**Table of lattice parameter a, density and maximum zone-centre phonon frequency without LO shift: crystals with the rock-salt structure**

I ran MACE-MPA-0 calculations in MACE for 9 crystals with the rock-salt structure and collected their lattice parameter a, density and maximum zone-centre phonon frequency without LO shift in the table below.

\begin{tabular}{lrrr}
\hline
crystal & a (Å) & density (g/cm³) & max. phonon at Γ, no LO shift (cm⁻¹) \\
\hline
CsI & 7.748 & 3.7 & 64 \\
TmSb & 6.141 & 8.3 & 128 \\
YSe & 5.776 & 5.8 & 170 \\
ThC & 5.342 & 10.6 & 71 \\
ThN & 5.186 & 11.7 & 277 \\
TiGe & 5.139 & 5.9 & 255 \\
NaH & 4.861 & 1.4 & 495 \\
HfB & 4.858 & 11.0 & 234 \\
ZnO & 4.334 & 6.6 & 211 \\
\hline
\end{tabular}

Sorting by maximum zone-centre phonon frequency without LO shift roughly reverses the order by lattice parameter a, since higher maximum zone-centre phonon frequencies without LO shift tend to come with smaller lattice parameters a. I note ThN against ZnO as an exception: the maximum zone-centre phonon frequency without LO shift is 277 cm⁻¹ vs. 211 cm⁻¹, so the maximum zone-centre phonon frequency without LO shift of ThN is higher, while its lattice parameter a, 5.186 Å, is larger than the 4.334 Å I get for ZnO. I get the largest lattice parameter a for CsI, at 7.748 Å, and the smallest lattice parameter a for ZnO, at 4.334 Å.